### Density and mean nearest-neighbour distance for a set of crystals of space group R-3 that contain oxygen

Listed below are 13 crystals of space group R-3 that contain oxygen together with their density and mean nearest-neighbour distance, as calculated in CP2K at the PBEsol level. The mean atomic mass is simply read off from the formula of each crystal, not obtained from the calculations.

```
crystal    density (g/cm³)  mean nearest-neighbour distance (Å)  mean atomic mass (u)
Li2MoGeO6              4.8                                 1.92                 27.85
ZnSiO3                 5.1                                 1.83                 28.29
GaInO3                 6.8                                 2.00                 46.51
Li2SbAsO6              4.6                                 1.93                 30.66
In2O3                  6.7                                 2.14                 55.53
ZnSnO3                 6.6                                 2.04                 46.42
KTaO3                  5.9                                 2.07                 53.61
HfSn3O8                8.0                                 2.11                 55.22
AlGaO3                 5.2                                 1.89                 28.94
KSbO3                  4.3                                 2.16                 41.77
LaTaPb2O6              8.9                                 2.16                 83.03
Na2ReMoO6              6.1                                 2.07                 42.41
ZnIn2SiO6              6.6                                 1.90                 41.91
```

There is a tendency, rather than a strict rule, for a larger mean nearest-neighbour distance to accompany a higher mean atomic mass. Compare KSbO3 with GaInO3. The mean nearest-neighbour distance is 2.16 Å for KSbO3 and 2.00 Å for GaInO3, so KSbO3 has the larger mean nearest-neighbour distance, but its mean atomic mass is lower: 41.77 u against 46.51 u.